**Calculated density, formation energy and mean nearest-neighbour distance for crystals that contain selenium**

The density, formation energy and mean nearest-neighbour distance in the following table were computed in SIESTA with vdW-DF-cx, for 8 crystals that contain selenium. The mean atomic mass column does not come from the calculations but from the chemical formula.

\begin{tabular}{lrrrrr}
\hline
crystal & structure & density (g/cm³) & formation energy (eV/atom) & mean nearest-neighbour distance (Å) & mean atomic mass (u) \\
\hline
Na10In2Se3S5 & P1 & 2.87 & -1.159 & 2.683 & 42.84 \\
Ta2Se3S2 & C2/m & 7.21 & -0.829 & 2.464 & 94.70 \\
NbTeSe & P6\_3mc & 6.74 & -0.646 & 2.682 & 99.83 \\
InAgSeS & I2\_12\_12\_1 & 5.27 & -0.418 & 2.538 & 83.43 \\
Ge2Pb2Se7S & Cm & 6.50 & -0.244 & 2.635 & 95.38 \\
GeSe & Ibam & 5.17 & -0.183 & 2.606 & 75.80 \\
Ta2MoSe8 & Cmmm & 5.59 & -0.159 & 2.454 & 99.06 \\
HgSe3N & C2/m & 6.85 & 0.335 & 2.106 & 90.30 \\
\hline
\end{tabular}

Na10In2Se3S5 has the largest mean nearest-neighbour distance in the table, 2.683 Å, and HgSe3N the smallest, 2.106 Å. Looking down the columns, the crystals with the larger mean nearest-neighbour distance usually have the lower formation energy. Ge2Pb2Se7S and Ta2Se3S2 go against this. The mean nearest-neighbour distance of Ge2Pb2Se7S is larger (2.635 Å against 2.464 Å), but its formation energy is higher than that of Ta2Se3S2 (-0.244 eV/atom against -0.829 eV/atom). Although Ta2Se3S2 and Ta2MoSe8 are close in mean nearest-neighbour distance (2.464 Å against 2.454 Å), their formation energies are well apart, at -0.829 eV/atom and -0.159 eV/atom. Keep in mind that these calculations say nothing about whether each crystal can actually be made. Some of them are known only on paper.